The gap between filled and empty levels and maximum shift of a host atom of point defects in crystals that contain oxygen

Calculations with PBE in the unnamed plane-wave code provide the gap between filled and empty levels and maximum shift of a host atom of 13 point defects in crystals that contain oxygen, which are set out in the table below.

| crystal | crystal structure | defect | gap between filled and empty levels (eV) | max. shift of a host atom (Å) |
|---|---|---|---|---|
| CaO | I4/mmm | O vacancy, +3% biaxial strain in the (001) plane, cell of 31 atoms | 0.7 | 0.077 |
| Y2O3 | C2/m | O vacancy (site 3 of 5), cell of 29 atoms | 1.0 | 0.082 |
| ZrHfSi2O8 | I-4m2 | Si vacancy (site 1 of 2), cell of 35 atoms | 0.0 | 0.106 |
| ScTaO4 | C2/c | O vacancy (4-fold site), cell of 23 atoms | 1.1 | 0.163 |
| MnSnO3 | R-3 | Mn vacancy, cell of 39 atoms | 0.0 | 0.236 |
| InCuO2 | P6_3/mmc | Cu interstitial, cell of 33 atoms | 0.0 | 0.315 |
| LuScSi2O7 | C2 | O vacancy (site 3 of 4), cell of 32 atoms | 3.7 | 0.317 |
| HfO2 | P2_1/c | Hf vacancy, cell of 23 atoms | 0.0 | 0.329 |
| TaAlN2O | Cc | O interstitial, cell of 41 atoms | 2.9 | 0.347 |
| ZnHgO2 | P3m1 | O vacancy (1-fold site), cell of 35 atoms | 0.5 | 0.445 |
| Ba2ScSbO6 | P4/mmm | O interstitial, cell of 41 atoms | 0.9 | 0.581 |
| MgZn2O3 | P3m1 | H interstitial, cell of 37 atoms | 0.0 | 0.803 |
| TaCuO3 | Cmcm | O vacancy (3-fold site), cell of 29 atoms | 1.6 | 1.536 |

No clear relation between the gap between filled and empty levels and the maximum shift of a host atom emerges from these results. The 3 crystals that contain tantalum have a mean maximum shift of a host atom of 0.682 Å, while the remaining ones have a mean of 0.329 Å. The largest maximum shift of a host atom in the table is found for the O vacancy in TaCuO3, namely 1.536 Å, and the smallest for the O vacancy in CaO, namely 0.077 Å.